Shear modulus and mean nearest-neighbour distance of crystals that contain molybdenum

The table below collects the shear modulus and mean nearest-neighbour distance for 11 crystals that contain molybdenum, computed with PET-OMAD-S in UPET.

\begin{tabular}{lrrr}
\hline
crystal & structure & shear modulus (GPa) & mean nearest-neighbour distance (Å) \\
\hline
WMoN2 & Pnnm & 208.1 & 2.17 \\
TaWMoP3 & P3m1 & 116.3 & 2.46 \\
TaVMoC2 & R3m & 109.4 & 2.10 \\
WMo2O9 & Cmmm & 105.2 & 1.90 \\
Ti2NbMoN2 & Imm2 & 94.7 & 2.04 \\
TaW2Mo & Cmm2 & 93.2 & 2.72 \\
WMo2Sn6 & C222 & 69.1 & 2.88 \\
Ta2Mo & CdI2 type & 60.6 & 2.75 \\
TaMo & CsCl type & 53.2 & 2.77 \\
Ti2TaMo3 & Cmmm & 47.6 & 2.67 \\
HfTaMo2 & P4/mmm & 38.2 & 2.78 \\
\hline
\end{tabular}

As a rough rule in this table, a larger mean nearest-neighbour distance goes along with a lower shear modulus, with some exceptions. One exception is WMoN2 against WMo2O9: WMoN2 has the larger mean nearest-neighbour distance (2.17 Å against 1.90 Å), yet its shear modulus is higher, 208.1 GPa against 105.2 GPa. If we look down the mean nearest-neighbour distance column, WMo2Sn6 has the largest mean nearest-neighbour distance, 2.88 Å, while WMo2O9 has the smallest mean nearest-neighbour distance, 1.90 Å.